## Computed elastic constant C11 and shear modulus in crystals of space group P-3m1

The table below lists the elastic constant C11 and shear modulus of 7 crystals of space group P-3m1, which I calculated with MACE-MPA-0 in MACE 0.3.16.

```
crystal	C11 (GPa)	shear modulus (GPa)
Hf3CN2	496.6	164
GdLuO3	255.6	40
GdScO3	237.7	32
MnFe5	196.6	65
ScIn2Cu3O6	164.7	34
Ba2Li2Mg2O5	109.3	32
Li6NCl3	76.6	23
```

Hf3CN2 had the highest elastic constant C11 in the table (496.6 GPa), and Li6NCl3 had the lowest elastic constant C11 (76.6 GPa). There was a general tendency for a higher elastic constant C11 to go with a higher shear modulus. One exception was GdScO3: its elastic constant C11 was higher than that of ScIn2Cu3O6 (237.7 GPa against 164.7 GPa), yet its shear modulus was lower (32 GPa against 34 GPa).